## Table of calculated density of states near the Fermi level and maximum atomic spin moment for point defects in crystals that contain nickel

The following table summarizes the density of states near the Fermi level and maximum atomic spin moment calculated for 9 point defects in crystals that contain nickel, where every calculation used r2SCAN in the unnamed plane-wave code. Prior to these calculations, all structures were relaxed with PBE.

| crystal | crystal structure | defect | DOS within 0.4 eV of the Fermi level (states/eV per atom) | max. spin moment of an atom (μB) |
|---|---|---|---|---|
| CrNiTe2 | P-3m1 | 16.7% Sb | 0.683 | 3.3 |
| Fe3CoNi8 | Cmmm | Co-on-Fe antisite (next to 2 Co and 10 Ni), cell of 24 atoms | 0.617 | 3.2 |
| Fe4Co3Ni | Im-3m | Fe-on-Ni antisite, cell of 32 atoms | 0.540 | 3.1 |
| Fe2Ni | I4/mmm | Fe vacancy, cell of 26 atoms | 0.666 | 3.0 |
| Fe2Ni5 | Immm | 4% Co | 0.805 | 3.0 |
| Al3CoNiPt | C2/m | Au-doped, cell of 24 atoms | 0.329 | 1.3 |
| NiPd5 | P-3m1 | Au-doped, cell of 24 atoms | 0.981 | 1.2 |
| HfCoNiSi2 | I-4m2 | Si-on-Ni antisite, cell of 25 atoms | 0.411 | 0.9 |
| YNi5 | P6/mmm | Ca-doped, cell of 36 atoms | 0.900 | 0.5 |

The highest density of states near the Fermi level in the table is found for Au-doped NiPd5, at 0.981 states/eV per atom, and the lowest for Au-doped Al3CoNiPt, at 0.329 states/eV per atom. Within this table, the maximum atomic spin moment and the density of states near the Fermi level show no clear relation to each other.